This step of the workflow collects the maximum gap near the Fermi level and change in volume per atom of 12 point defects in crystals that contain tellurium, each calculated with optB88-vdW using CP2K 2026.2.

| crystal | crystal structure | defect | max. gap near the Fermi level (eV) | change in volume (%) |
|---|---|---|---|---|
| LaTeCl | Pnma | 25% Br | 1.02 | −1.515 |
| Cd2TeSe | P-4m2 | P-doped, −2.4% biaxial strain in the (001) plane, cell of 32 atoms | 0.21 | −1.312 |
| WTeSe | P-6m2 | Nb-doped, cell of 24 atoms | 0.20 | 0.976 |
| As2Te3 | P-1 | P-doped, cell of 50 atoms | 0.46 | −0.236 |
| WTe2 | P6_3/mmc | Bi-doped, cell of 24 atoms | 0.65 | 0.369 |
| Cs2TeI6 | Fm-3m | Sb-doped, cell of 36 atoms | 0.78 | −0.542 |
| W2TeSe3 | P3m1 | 8.33% Cl | 0.71 | −1.073 |
| ZnTe | wurtzite | Pb-doped, cell of 36 atoms | 0.67 | 3.071 |
| ScGe2SbTe5 | P3m1 | 5% Bi | 0.36 | 0.661 |
| Sb2TeSe2 | R3m | P-doped, cell of 35 atoms | 0.30 | −1.028 |
| W3MoTe2Se6 | Pmm2 | Sb-doped, cell of 24 atoms | 0.58 | −0.005 |
| Bi2Te3 | R-3m | S-doped, cell of 35 atoms | 0.46 | −1.081 |

There is no clear connection here between the maximum gap near the Fermi level and the change in volume per atom.